Logged here are 7 crystals that contain rhenium with their Poisson's ratio, bulk modulus, longitudinal speed of sound and maximum zone-centre phonon frequency without LO shift, computed at the PET-OMAD-S level using UPET 0.3.1.

```
crystal,Poisson's ratio,bulk modulus (GPa),longitudinal speed of sound (km/s),"max. phonon at Γ, no LO shift (cm⁻¹)"
ZrVRe (Imma),0.3889,179.92,4.7,325
TaVRe (Imma),0.3557,238.46,4.7,394
ReSi (P2_13),0.3271,244.37,5.3,446
Re2Si (I4/mmm),0.3022,300.51,5.4,350
ReW3O12 (Im-3m),0.2765,237.47,7.6,992
ReMoO6 (P6/mmm),0.2454,177.30,7.8,965
CrReO6 (P4mm),0.2417,116.32,6.2,929
```

The Poisson's ratio is highest for ZrVRe (0.3889) and lowest for CrReO6 (0.2417). By and large, the longitudinal speed of sound falls as the Poisson's ratio rises. Crystals whose Poisson's ratio is higher tend to have a longitudinal speed of sound that is lower. It does not hold for ReW3O12 against CrReO6: Poisson's ratio 0.2765 against 0.2417, but longitudinal speed of sound 7.6 km/s against 6.2 km/s, so the longitudinal speed of sound of ReW3O12 is higher. ReMoO6 and CrReO6 have almost the same Poisson's ratio (0.2454 and 0.2417), yet their values of longitudinal speed of sound differ clearly: 7.8 km/s against 6.2 km/s. Averaged over the 3 crystals that contain oxygen, the Poisson's ratio is 0.2545. For the remainder the average is 0.3435.